Calculated shear modulus and elastic constant C44 of crystals of space group P-43m

Listed below are 19 crystals of space group P-43m with their shear modulus and elastic constant C44. All values were computed with PET-MAD-S 1.6 using UPET.

\begin{tabular}{lrr}
\hline
crystal & shear modulus (GPa) & C44 (GPa) \\
\hline
SiC7 & 357.6 & 396 \\
GaB3P4 & 111.8 & 132 \\
Ge5C3 & 94.9 & 117 \\
Ti4PdPt3Si4 & 71.7 & 88 \\
GeSn4C3 & 51.8 & 67 \\
Zr4PdPt3Ge4 & 50.1 & 64 \\
GaAl3As4 & 39.9 & 52 \\
Zr4GeC3 & 39.1 & 40 \\
Ge3Sn4C & 30.8 & 38 \\
LiAlF4 & 23.5 & 37 \\
Al3GaSb4 & 26.4 & 35 \\
Zn4Te3Se & 24.7 & 34 \\
LiGaF4 & 21.8 & 33 \\
AlGa3Bi4 & 23.6 & 31 \\
In4SbAs3 & 22.6 & 31 \\
Zn3CdTe4 & 20.1 & 27 \\
SiSn7 & 20.1 & 26 \\
LiBF4 & 21.7 & 21 \\
NaAg3I4 & 3.4 & 6 \\
\hline
\end{tabular}

A higher shear modulus mostly goes with a higher elastic constant C44 in these crystals. Counter to this, Zn4Te3Se combines a higher shear modulus than LiAlF4 (24.7 GPa against 23.5 GPa) with a lower elastic constant C44 (34 GPa against 37 GPa). The elastic constant C44 shows no steady trend down the group: LiBF4 21 GPa, LiAlF4 37 GPa, LiGaF4 33 GPa. For the 3 members that contain silicon, the mean elastic constant C44 is 170 GPa. For all other members it is 48 GPa.